Electron affinity and minimum direct gap of films with (10-10) faces from calculation

For 11 films with (10-10) faces, we calculated the electron affinity and minimum direct gap with HSE06, using VASP. The results are given below. The crystal structures had been relaxed with PBE before these calculations.

```
crystal            crystal structure                    film  electron affinity (eV)  minimum direct gap (eV)
Rb2SnF6(10-10)                 P-3m1                  10.7 Å                    1.57                    7.604
LiCl(10-10)                 wurtzite                   3.4 Å                    1.40                    7.286
LiI(10-10)                  wurtzite                   4.0 Å                    1.65                    5.703
ZnSe(10-10)                 wurtzite                  10.5 Å                    3.62                    2.698
CdZnS2(10-10)                 P6_3mc                   6.9 Å                    3.90                    2.511
Si(10-10)                        R-3         6.1 Å, H-capped                    3.28                    2.253
CdSe(10-10)                        –  8 Å, Se at the surface                    4.08                    2.192
Sc2GaN3(10-10)                 P-3m1                  10.9 Å                    2.94                    2.133
Y2Sc4Al3N9(10-10)                  –   8 Å, Y at the surface                    2.41                    1.174
InAs(10-10)                 wurtzite                  11.3 Å                    4.13                    1.107
SnPb2Te2Se(10-10)              P-3m1                  11.8 Å                    3.94                    0.879
```

Where the electron affinity is larger, the minimum direct gap is usually smaller. CdZnS2(10-10) departs from this trend. Its electron affinity is larger than that of Y2Sc4Al3N9(10-10) (3.90 eV against 2.41 eV), yet its minimum direct gap is larger (2.511 eV against 1.174 eV). InAs(10-10) has the largest electron affinity in the table, and LiCl(10-10) has the smallest electron affinity.